Summary of basal-plane Drude plasma energy and mean nearest-neighbour distance for crystals of space group P-3m1

Calculations with PBE, carried out in VASP 6.6.1, provide the basal-plane Drude plasma energy and mean nearest-neighbour distance of the 8 crystals of space group P-3m1 listed below.

```
crystal   basal-plane Drude plasma energy (eV)  mean nearest-neighbour distance (Å)
In3Pt2                                   5.542                                 2.76
FeCoNi2                                  6.255                                 2.49
Al3Rh2Ir                                 4.715                                 2.60
TiNb2CN2                                 7.372                                 2.17
Al3Pt2                                   5.897                                 2.53
HfTi2C3                                  3.537                                 2.21
Sc3Cu2Ru                                 4.704                                 2.78
Hf2TiC3                                  3.512                                 2.26
```

At 2.78 Å, the mean nearest-neighbour distance of Sc3Cu2Ru is the largest in this set. That of TiNb2CN2, at 2.17 Å, is the smallest. No clear relation between mean nearest-neighbour distance and basal-plane Drude plasma energy is apparent in this table.